We calculate the work function, mean nearest-neighbour distance and density of states near the Fermi level of 9 films with (111) faces with PBEsol, using VASP, and collect the results in the table below.

| crystal | crystal structure | film | work function (eV) | mean nearest-neighbour distance (Å) | DOS within 0.2 eV of the Fermi level (states/eV per atom) |
|---|---|---|---|---|---|
| TiPt3(111) | Cu3Au type | 4.5 Å | 5.438 | 2.5717 | 1.1 |
| Co3Pt(111) | Cu3Au type | 8.3 Å | 5.258 | 2.4557 | 1.1 |
| Ir3Ru2(111) | – | 11 Å, Ru at the surface | 5.236 | 2.6356 | 1.2 |
| Cu(111) | – | 8 Å, Cu at the surface | 4.895 | 2.5018 | 0.3 |
| NiAs2(111) | fluorite | 13.4 Å | 4.832 | 2.4806 | 0.5 |
| Rh2P(111) | antifluorite | 12.7 Å | 4.695 | 2.3634 | 0.5 |
| ZnAg3(111) | Cu3Au type | 6.9 Å | 4.597 | 2.8148 | 0.3 |
| In3Ag(111) | – | 9 Å, Ag at the surface | 4.133 | 2.9226 | 0.4 |
| Ta2V7(111) | – | 8 Å, Ta at the surface | 3.437 | 2.4918 | 1.5 |

The work function ranges from 3.437 eV for Ta2V7(111) to 5.438 eV for TiPt3(111). We find no clear connection between the work function and the mean nearest-neighbour distance of these crystals.